Calculated electron affinity and ionisation energy of films that contain platinum

For 10 films that contain platinum, the electron affinity and ionisation energy were calculated with PBE in CP2K. The values are collected in the following table. The crystal structures used in these calculations had previously been relaxed with PBEsol.

```
crystal            crystal structure                    film  electron affinity (eV)  ionisation energy (eV)
Pt2GeCO2(010)                     Pc                  10.8 Å                    5.64                   6.157
PdPtS2(110)                     Pmm2                  15.1 Å                    5.19                   5.301
PtSnTe4(100)                    C2/m                   5.5 Å                    4.74                   4.839
V2Pt2SiPb(110)                     –  8 Å, Pb at the surface                    4.37                   4.417
HfPtGe2(100)                  Pmn2_1                   3.8 Å                    4.12                   4.224
TiPtGe(110)             half-Heusler                  10.5 Å                    4.11                   4.221
Ti2Pt2SiGe(11-20)                R3m                   8.3 Å                    3.96                   4.060
ZrPtGe(110)             half-Heusler                  10.8 Å                    3.80                   3.938
CsRbPt3S4(110)                  Fmm2                   5.5 Å                    3.07                   3.340
K4NiPtH4(110)                 P4/mmm                   5.7 Å                    1.81                   2.143
```

Arranging the crystals by ionisation energy gives the same sequence as arranging them by electron affinity. With 5.64 eV, the electron affinity of Pt2GeCO2(010) is the largest in the table. That of K4NiPtH4(110), 1.81 eV, is the smallest.